For 15 crystals that contain copper, the formation energy and mean nearest-neighbour distance given below were calculated at the optB88-vdW level using SIESTA 5.4.2. The values of mean atomic mass derive from the composition, not from the calculations.

```
crystal,structure,mean atomic mass (u),formation energy (eV/atom),mean nearest-neighbour distance (Å)
InCuNCl,R3m,57,-0.162,2.358
Mg2ScCuS4,I-42m,36,-1.560,2.404
CoNiCu2,Cm,61,0.095,2.445
TiCoCu2,P4mm,58,-0.134,2.474
AlCu2Ir,R3m,87,-0.236,2.509
TaGaNi3Cu3,Pmmm,77,-0.034,2.526
AlCu6Pb,Pmm2,77,0.042,2.565
InCoCu,P3m1,79,0.464,2.578
AlGaCu6,Pmm2,60,-0.140,2.588
Zr3Cu4Pb2,P-62m,105,-0.053,2.606
InCu2,P6_3/mmc,81,0.133,2.623
Zr3Cu2Au2Pb2,Amm2,134,-0.128,2.666
BaCu2As2,I4/mmm,83,-0.551,2.684
CuAg3,P6_3/mmc,97,0.081,2.818
In2CuAg3Au2,Pmm2,126,0.069,2.821
```

- The mean nearest-neighbour distance ranges from 2.358 Å for InCuNCl to 2.821 Å for In2CuAg3Au2.
- The table shows a tendency for mean nearest-neighbour distance and mean atomic mass to increase together: where the mean nearest-neighbour distance is larger, the mean atomic mass is mostly higher.
- AlGaCu6 and AlCu2Ir run against this tendency. The mean nearest-neighbour distance of AlGaCu6 is larger (2.588 Å against 2.509 Å), yet its mean atomic mass is lower (60 u against 87 u).
- BaCu2As2 and Zr3Cu4Pb2 also do not follow the trend. The mean nearest-neighbour distance is larger for BaCu2As2 (2.684 Å) than for Zr3Cu4Pb2 (2.606 Å), while the mean atomic mass of BaCu2As2 (83 u) is lower than that of Zr3Cu4Pb2 (105 u).
- With mean nearest-neighbour distance values of 2.666 Å and 2.684 Å, Zr3Cu2Au2Pb2 and BaCu2As2 are close in this respect. Their mean atomic mass, however, is 134 u and 83 u respectively.